Calculated values of minimum direct gap, shear modulus and elastic constant C12 for 9 crystals of three elements are collected in the table. All calculations used PBE+D3(BJ) and were run in CP2K.

\begin{tabular}{lrrr}
\hline
crystal & minimum direct gap (eV) & shear modulus (GPa) & C12 (GPa) \\
\hline
CsPbI3 (cubic perovskite) & 1.07 & 8.1 & 5 \\
CsPbBr3 (cubic perovskite) & 1.54 & 9.2 & 6 \\
CsPbF3 (cubic perovskite) & 2.82 & 17.8 & 18 \\
AlIn2P3 (I-4m2) & 1.28 & 35.7 & 33 \\
LiAgTe (half-Heusler) & 0.80 & 13.2 & 39 \\
LiAlS2 (R3m) & 1.66 & 20.6 & 41 \\
LiAgSe (half-Heusler) & 0.28 & 16.6 & 45 \\
LiAgS (half-Heusler) & 0.60 & 19.1 & 48 \\
Al2GaP3 (P3m1) & 2.15 & 50.1 & 52 \\
\hline
\end{tabular}

At the top of the shear modulus scale stands Al2GaP3 with 50.1 GPa, at the bottom CsPbI3 with 8.1 GPa. Ordered by elastic constant C12, the crystals fall roughly into the same order of shear modulus. The trend does not hold for LiAgSe relative to AlIn2P3. The elastic constant C12 is higher for LiAgSe (45 GPa) than for AlIn2P3 (33 GPa), while the shear modulus is lower for LiAgSe (16.6 GPa) than for AlIn2P3 (35.7 GPa). In the series LiAgS 19.1 GPa, LiAgSe 16.6 GPa, LiAgTe 13.2 GPa, where a single element descends one group of the periodic table, the shear modulus drops at each step.